# Volume per atom and density of crystals that contain palladium

For 11 crystals that contain palladium we calculated the volume per atom and density with WC, running GPAW, and the results are summarised below.

| crystal | structure | volume per atom (Å³) | density (g/cm³) |
|---|---|---|---|
| Zr2NiPd | P4/mmm | 17.04 | 8.47 |
| MnGaPd2 | Heusler | 14.29 | 9.80 |
| MgPd | R-3m | 16.18 | 6.71 |
| MgPd | CsCl type | 15.64 | 6.94 |
| BaLiPdH3 | P6_3/mmc | 14.24 | 4.93 |
| MgPd | P4/mmm | 15.60 | 6.96 |
| Rb2PdBr6 | Fm-3m | 30.75 | 4.54 |
| Pd3Sn | Fm-3m | 15.88 | 11.45 |
| AuPd | P4/mmm | 16.02 | 15.73 |
| AuPd3 | Cu3Au type | 15.37 | 13.95 |
| Au3Pd | Cu3Au type | 16.69 | 17.34 |

At the top end, Rb2PdBr6 reaches a volume per atom of 30.75 Å³, and at the bottom end BaLiPdH3 has 14.24 Å³. We see no obvious link between density and volume per atom in this set. Dividing the mean atomic mass (in u) by the volume per atom (in Å³) and multiplying by 1.6605 gives the density in g/cm³.